## Calculated elastic constant C44 and bulk modulus of crystals that contain niobium

For 10 crystals that contain niobium, the elastic constant C44 and bulk modulus were calculated with PBEsol, using CP2K, and the results are collected in the following table.

| crystal | C44 (GPa) | bulk modulus (GPa) |
|---|---|---|
| NbFeP (half-Heusler) | 109.90 | 226.5 |
| NbCoSi (half-Heusler) | 111.57 | 207.8 |
| Na2TaNbO6 (Fm-3m) | 82.29 | 202.5 |
| SrNbO3 (cubic perovskite) | 62.23 | 186.9 |
| BaNbO3 (cubic perovskite) | 84.35 | 183.3 |
| NbFeSb (half-Heusler) | 66.25 | 177.0 |
| NbFeBi (half-Heusler) | 37.97 | 158.1 |
| KBaNbPbO6 (F-43m) | 70.30 | 133.3 |
| TaNbS8 (P422) | 41.69 | 73.7 |
| CsNbO3 (P4mm) | 26.27 | 68.9 |

As a rule, though not without exceptions, the bulk modulus is higher for those crystals whose elastic constant C44 is higher. If KBaNbPbO6 is compared with SrNbO3, the tendency is seen to be reversed. The elastic constant C44 of KBaNbPbO6 (70.30 GPa) is higher than that of SrNbO3 (62.23 GPa), whereas its bulk modulus (133.3 GPa) is lower than that of SrNbO3 (186.9 GPa).